Table: electron–phonon coupling constant and volume per atom for crystals of three elements

This table lists the electron–phonon coupling constant and volume per atom of 14 crystals of three elements. All values were calculated with r2SCAN in the unnamed plane-wave code.

```
crystal          structure  electron–phonon coupling λ  volume per atom (Å³)
Ti2CN               P4/mmm                       0.490                  9.78
Ti3VC4              I4/mmm                       0.541                  9.79
TaNbN2                 P-6                       0.123                 11.40
NbSiC2              P6_3mc                       0.822                 12.33
ZrZnNi4              F-43m                       0.236                 12.60
BaTaO3    cubic perovskite                       0.229                 13.70
Nb2CoSi2              Immm                       0.354                 14.02
NiPtGe2             Pmc2_1                       0.274                 14.85
Al2RuMo5             P-4m2                       0.401                 14.91
PdPtSi2             Pmc2_1                       0.410                 14.93
TaAl2W5              P-4m2                       0.299                 15.63
HfWSi                 Ima2                       0.306                 16.22
In2Ni3Au            P6/mmm                       0.319                 16.60
CuAgSn        half-Heusler                       0.377                 19.14
```

Now compare volume per atom and electron–phonon coupling constant. In this table there is no clear relation between them. In this table, 3 crystals contain carbon. Their mean electron–phonon coupling constant is 0.618. The remaining crystals average 0.303.